### The elastic constant C33, c-axis Drude plasma energy and product of resistivity and mean free path of crystals that contain copper

The table lists the calculated elastic constant C33, c-axis Drude plasma energy and product of resistivity and mean free path of 12 crystals that contain copper, obtained at the r2SCAN level with the unnamed plane-wave code. The column of mean atomic masses derived from the formulas, not from the calculations.

| crystal | mean atomic mass (u) | C33 (GPa) | c-axis Drude plasma energy (eV) | resistivity × mean free path (×10⁻¹⁶ Ω m²) |
|---|---|---|---|---|
| CuIr2 (I4/mcm) | 149.33 | 434.70 | 6.0 | 9.37 |
| Cu2RhIr (P3m1) | 105.56 | 361.51 | 5.4 | 7.42 |
| CuIr2W (P4/mmm) | 157.96 | 357.05 | 6.2 | 6.12 |
| Ta2CuW (P4/mmm) | 152.32 | 308.68 | 5.3 | 9.49 |
| CuAgIrRu (P3m1) | 116.18 | 303.60 | 5.1 | 7.30 |
| CuAgRhIr (P3m1) | 116.64 | 300.99 | 5.3 | 7.83 |
| CuAgRu (P3m1) | 90.83 | 264.85 | 4.6 | 7.27 |
| Cu2AgRu (P3m1) | 84.01 | 261.81 | 5.1 | 7.36 |
| LiCu2 (P6/mmm) | 44.68 | 205.89 | 8.7 | 8.33 |
| Al3CuAg (P3m1) | 50.47 | 204.17 | 5.7 | 14.13 |
| TiCuAg (P3m1) | 73.09 | 191.81 | 3.2 | 9.28 |
| NiCu2Ag (I4/mmm) | 73.41 | 185.74 | 6.4 | 9.40 |

Crystals with a higher elastic constant C33 mostly had a higher mean atomic mass as well. Not every pair followed this tendency. LiCu2 had the higher elastic constant C33 (205.89 GPa against 185.74 GPa for NiCu2Ag), yet its mean atomic mass was lower: 44.68 u against 73.41 u.